The table below lists 6 crystals of two elements with their effective electron mass, mean nearest-neighbour distance and bulk modulus. All values were calculated with vdW-DF-C09 in SIESTA.

```
crystal,electron mass (mₑ),mean nearest-neighbour distance (Å),bulk modulus (GPa)
MoS2 (P6_3/mmc),0.573,2.4080,66
Li2Se (antifluorite),0.376,2.6000,30
Mg3P2 (P-3m1),0.332,2.6015,63
In2Te5 (I4/m),0.330,2.8875,26
GaP (wurtzite),0.171,2.3747,79
CdSb2 (Pna2_1),0.113,2.7854,43
```

Crystals with a higher bulk modulus mostly have a smaller mean nearest-neighbour distance. Mg3P2 and Li2Se go against this tendency. With a bulk modulus of 63 GPa, Mg3P2 is above Li2Se (30 GPa), while the mean nearest-neighbour distance of Mg3P2, 2.6015 Å, is larger than that of Li2Se, 2.6000 Å. Of all crystals here, In2Te5 comes out with the lowest bulk modulus, 26 GPa. At the other end is GaP, with 79 GPa.